**Net spin moments per atom for a set of crystals of three elements**

Listed here are the net spin moments per atom of 8 crystals of three elements, as obtained from rSCAN calculations run in GPAW 26.7.0. Before these calculations, all structures were relaxed with PBE. Unlike the other columns, the mean atomic mass is taken from the formula, not from the calculations.

```
crystal   structure  mean atomic mass (u)  net moment per atom (μB)
CrFe3O6          R3                  31.6                       0.2
V6GaSi         Pm-3                  50.4                       0.3
LiMn2Te4     spinel                  89.6                       1.0
TiCr2Ge6       C222                  65.3                       0.4
CdFe5O8       F-43m                  37.1                       1.0
MnCdTe2         R3m                 105.6                       1.2
TiVO3           R-3                  29.4                       0.6
MnHgTe2         R3m                 127.7                       1.2
```

If we separate the 3 crystals that contain tellurium from the rest, their mean net spin moment per atom is 1.1 μB, against 0.5 μB for the rest. As a rule, the mean atomic mass is higher where the net spin moment per atom is larger, though the rule is not strict. Compare CdFe5O8 with TiCr2Ge6. The net spin moment per atom of CdFe5O8 is larger (1.0 μB against 0.4 μB), while its mean atomic mass is lower (37.1 u against 65.3 u), contrary to the tendency. We also find the tendency broken for TiVO3 relative to V6GaSi. Even though the net spin moment per atom of TiVO3 is larger (0.6 μB, against 0.3 μB for V6GaSi), the computed mean atomic mass of TiVO3, 29.4 u, is lower than the 50.4 u obtained for V6GaSi.